What follows are calculated density and density of states near the Fermi level for 11 crystals of two elements. I did the calculations in GPAW 26.7.0 at the PW91 level. Unlike the other columns, the mean atomic mass needs no calculation. The formula determines it.

```
crystal           density (g/cm³)  DOS within 0.2 eV of the Fermi level (states/eV per atom)  mean atomic mass (u)
TiRh (P4/mmm)               8.335                                                        1.3                  75.4
LaZn (CsCl type)            6.392                                                        1.1                 102.1
LaPb2 (P6/mmm)              9.506                                                        0.7                 184.4
TaSi (I-4m2)               10.213                                                        0.5                 104.5
AlIn (R-3m)                 5.291                                                        0.5                  70.9
CuPt (WC type)             15.222                                                        0.4                 129.3
AlNi (CsCl type)            5.873                                                        0.4                  42.8
TiSi2 (Fddd)                4.037                                                        0.4                  34.7
Li3Pb (Fm-3m)               5.034                                                        0.3                  57.0
MnB2 (P6/mmm)               5.574                                                        0.3                  25.5
Ge3Sn (P3m1)                5.207                                                        0.2                  84.1
```

Of all the crystals here, CuPt has the highest density, 15.222 g/cm³, and TiSi2 the lowest density, 4.037 g/cm³. As far as I can see, density and mean atomic mass tend to rise together here. Compare AlNi with Ge3Sn. The density of AlNi is 5.873 g/cm³, that of Ge3Sn 5.207 g/cm³, but the mean atomic mass of AlNi, 42.8 u, is lower than that of Ge3Sn, 84.1 u. The reason Ge3Sn comes out less dense than AlNi, despite its heavier atoms, is the volume per atom. It is 26.834 Å³ for Ge3Sn and 12.111 Å³ for AlNi.